The table lists the surface energy, electron affinity, ionisation energy and band gap of 12 films that contain phosphorus, as calculated with PBE in CP2K.

| crystal | crystal structure | film | surface energy (J/m²) | electron affinity (eV) | ionisation energy (eV) | band gap (eV) |
|---|---|---|---|---|---|---|
| AlPO4(001) | P2_1 | 4.5 Å | 0.42 | 2.701 | 8.278 | 5.58 |
| AlInP2(11-20) | R3m | 4.0 Å | 0.57 | 3.817 | 5.974 | 2.16 |
| AlGa2In2P5(11-20) | R3m | 4.0 Å | 0.52 | 3.678 | 5.664 | 1.99 |
| In5As2P3(100) | Imm2 | 4.3 Å | 0.42 | 3.490 | 5.255 | 1.76 |
| AlGa2P2N(010) | Cm | 7.3 Å | 0.76 | 3.780 | 5.526 | 1.75 |
| InP(10-10) | wurtzite | 3.6 Å | 0.41 | 3.760 | 5.482 | 1.72 |
| Ga4InP5(100) | Imm2 | 7.9 Å | 0.70 | 4.005 | 5.348 | 1.34 |
| Na3PSe4(100) | P-42_1c | 18.4 Å | 0.27 | 4.113 | 5.338 | 1.23 |
| GaIn2As2P(11-20) | P3m1 | 6.3 Å | 0.53 | 4.478 | 5.086 | 0.61 |
| GaInAsP(11-20) | R3m | 6.2 Å | 0.51 | 4.509 | 5.056 | 0.55 |
| YPbPS(110) | P4/mmm | 5.8 Å | 0.43 | 2.925 | 3.289 | 0.36 |
| Al2AsP(11-20) | R3m | 5.9 Å | 0.86 | 5.184 | 5.539 | 0.36 |

The table shows a tendency for the band gap to be larger in crystals whose ionisation energy is higher. An exception is found in Al2AsP(11-20) and In5As2P3(100): although the ionisation energy of Al2AsP(11-20) is higher (5.539 eV against 5.255 eV), its band gap is smaller than that of In5As2P3(100) (0.36 eV against 1.76 eV). The ionisation energy ranges from 3.289 eV for YPbPS(110) to 8.278 eV for AlPO4(001).